### The band gap and ionisation energy of films that contain phosphorus

The table covers 15 films that contain phosphorus. For each one it lists the band gap and ionisation energy, as calculated in GPAW with HSE06@PBE. Keep in mind that the structures were not relaxed with the same method: the relaxation was done with r2SCAN.

\begin{tabular}{lrrrr}
\hline
crystal & crystal structure & film & band gap (eV) & ionisation energy (eV) \\
\hline
Cs4CdAsP(11-20) & R3m & 9.3 Å & 0.9 & 2.79 \\
Mg3P2(111) & Pn-3m & 6.9 Å & 2.1 & 4.61 \\
CdP2(010) & Pna2\_1 & 5.5 Å & 1.5 & 4.84 \\
HgP4(010) & P2\_1/c & 13.0 Å & 1.0 & 5.18 \\
BP(10-10) & wurtzite & 13.8 Å & 1.3 & 5.34 \\
Ga5As4P(100) & Imm2 & 6.0 Å & 0.9 & 5.48 \\
AlGa3As2P2(010) & Cm & 7.9 Å & 1.8 & 5.66 \\
Al2GaAs2P(11-20) & P3m1 & 5.9 Å & 1.1 & 5.80 \\
AlGa2As2P(010) & Imm2 & 4.0 Å & 2.5 & 5.83 \\
Ga4InP5(010) & Cm & 3.9 Å & 2.6 & 6.00 \\
MgGeP2(110) & I-42d & 4.1 Å & 2.1 & 6.08 \\
AlGaAsP(11-20) & P3m1 & 3.9 Å & 2.7 & 6.13 \\
Al5AsP4(100) & Imm2 & 7.8 Å & 2.1 & 6.13 \\
BiPO4(001) & Cmcm & 14.4 Å & 5.3 & 8.25 \\
LuPO4(110) & I4\_1/amd & 7.2 Å & 6.3 & 8.77 \\
\hline
\end{tabular}

The ionisation energy runs from 2.79 eV for Cs4CdAsP(11-20) up to 8.77 eV for LuPO4(110). You will see that ionisation energy and band gap tend to rise together: where the ionisation energy is higher, the band gap is mostly larger as well. A counterexample is Al2GaAs2P(11-20), which has a higher ionisation energy than Mg3P2(111) (5.80 eV against 4.61 eV) and still a band gap that is smaller (1.1 eV against 2.1 eV).